## The band gap, lattice parameter a and density of crystals of the CsCl type

The table below gives the band gap, lattice parameter a and density of 7 crystals of the CsCl type. All values come from r2SCAN+D3(BJ) calculations carried out in VASP 6.6.1.

| crystal | band gap (eV) | a (Å) | density (g/cm³) |
|---|---|---|---|
| CsBr | 5.285 | 4.286 | 4.5 |
| BiI | 0.000 | 4.009 | 8.7 |
| HgI | 0.000 | 3.928 | 9.0 |
| HgCl | 0.000 | 3.582 | 8.5 |
| YCl | 0.000 | 3.432 | 5.1 |
| LiCl | 5.568 | 3.226 | 2.1 |
| AlAu | 0.000 | 3.161 | 11.8 |

A larger band gap tends to go with a lower density in this table. The density spans a range from 2.1 g/cm³ for LiCl to 11.8 g/cm³ for AlAu. Averaged over the 3 crystals that contain chlorine, the density is 5.2 g/cm³. For the rest of the table it is 8.5 g/cm³.